# Computed ionisation energy and minimum direct gap of films that contain chlorine

For 11 films that contain chlorine, the ionisation energy and minimum direct gap given here were obtained from calculations with HSE06@PBE, performed in GPAW 26.7.0. Prior to these calculations, the structures were relaxed with PBEsol.

```json
[
  {"crystal": "LiCl(001)", "crystal structure": "rock salt", "film": "12.8 Å", "ionisation energy (eV)": 8.023, "minimum direct gap (eV)": 7.143},
  {"crystal": "CsTlICl(110)", "crystal structure": "P4mm", "film": "6.8 Å", "ionisation energy (eV)": 5.324, "minimum direct gap (eV)": 4.001},
  {"crystal": "Na2CdCl4(010)", "crystal structure": "Pbam", "film": "17.7 Å", "ionisation energy (eV)": 8.141, "minimum direct gap (eV)": 5.311},
  {"crystal": "RbK5Cl6(010)", "crystal structure": "C2/m", "film": "13.4 Å", "ionisation energy (eV)": 6.875, "minimum direct gap (eV)": 5.658},
  {"crystal": "Cd4AsPCl2(11-20)", "crystal structure": "–", "film": "9 Å, As at the surface", "ionisation energy (eV)": 5.637, "minimum direct gap (eV)": 1.592},
  {"crystal": "Rb4HCl3(110)", "crystal structure": "P4/mmm", "film": "6.5 Å", "ionisation energy (eV)": 4.687, "minimum direct gap (eV)": 3.977},
  {"crystal": "ZnCl2(110)", "crystal structure": "I-42d", "film": "5.8 Å", "ionisation energy (eV)": 8.383, "minimum direct gap (eV)": 5.801},
  {"crystal": "KTlCl2(10-10)", "crystal structure": "P-3m1", "film": "3.7 Å", "ionisation energy (eV)": 6.444, "minimum direct gap (eV)": 4.317},
  {"crystal": "Cs2BrCl(11-20)", "crystal structure": "R-3m", "film": "10.0 Å", "ionisation energy (eV)": 6.226, "minimum direct gap (eV)": 5.102},
  {"crystal": "NaAgBrCl(11-20)", "crystal structure": "R3m", "film": "4.1 Å", "ionisation energy (eV)": 6.838, "minimum direct gap (eV)": 3.986},
  {"crystal": "Cs2TeCl6(111)", "crystal structure": "Fm-3m", "film": "6.0 Å", "ionisation energy (eV)": 6.547, "minimum direct gap (eV)": 3.829}
]
```

The ionisation energy ranges from 4.687 eV for Rb4HCl3(110) to 8.383 eV for ZnCl2(110). The table shows a tendency for the ionisation energy to increase along with the minimum direct gap, such that crystals with a larger minimum direct gap mostly have a higher ionisation energy. One deviation concerns CsTlICl(110) and Cs2TeCl6(111). The minimum direct gap is larger for CsTlICl(110), at 4.001 eV against 3.829 eV, but the ionisation energy of CsTlICl(110), 5.324 eV, is lower than that of Cs2TeCl6(111), 6.547 eV.